The bulk modulus, elastic constant C44 and minimum optical phonon frequency in this table were calculated for 7 crystals of space group I-42m with PET-OMat-S. The calculations were run in UPET 0.3.1. The mean atomic mass is included for comparison. It follows from the formula and was not calculated.

```
crystal     bulk modulus (GPa)  C44 (GPa)  mean atomic mass (u)  min. optical phonon at Γ (cm⁻¹)
Mg2AlCuS4                65.48       33.0                    33                             90.8
TiCdCu2S4                72.26       23.5                    52                             61.4
Mg2AlCuSe4               53.78       28.5                    57                             68.5
Co4PtRuSi6              179.45       34.3                    58                             84.1
Mg2AlCuTe4               40.53       22.3                    81                             53.1
GaAgHg2Te4               35.40       20.9                   136                             24.3
Re3P                    273.04       71.0                   147                             17.4
```

Taken as a whole, the table shows a tendency for the elastic constant C44 to be higher in crystals whose bulk modulus is higher. For TiCdCu2S4 (bulk modulus 72.26 GPa, elastic constant C44 23.5 GPa) and Mg2AlCuS4 (bulk modulus 65.48 GPa, elastic constant C44 33.0 GPa), the tendency fails: the higher bulk modulus belongs to TiCdCu2S4, yet its elastic constant C44 is lower. Among the 4 crystals that contain copper, the bulk modulus averages 58.01 GPa, while the others average 162.63 GPa.